Calculated formation energy and Young's modulus of crystals that contain calcium

For this part of the work we calculated the formation energy and Young's modulus of 9 crystals that contain calcium, using PET-OMat-S as implemented in UPET, and the results are collected in the table below.

| crystal | formation energy (eV/atom) | Young's modulus (GPa) |
|---|---|---|
| CaZn3Ga (I4mm) | -0.293 | 53.17 |
| CaSnS2 (Cmmm) | -1.281 | 77.24 |
| BaCa2S3 (P-3m1) | -2.090 | 78.60 |
| CaV2As2 (P-3m1) | -0.560 | 80.98 |
| CaTiCuH6 (F-43m) | -0.058 | 64.11 |
| CaLi2Ag3 (P-3m1) | -0.239 | 40.92 |
| CaB6 (Pm-3m) | -0.401 | 199.45 |
| CsCaCl3 (cubic perovskite) | -2.460 | 33.75 |
| Ca2MgCdI2N2 (Cmm2) | -0.716 | 30.40 |

Within this set, the formation energy does not follow the Young's modulus in any recognisable way.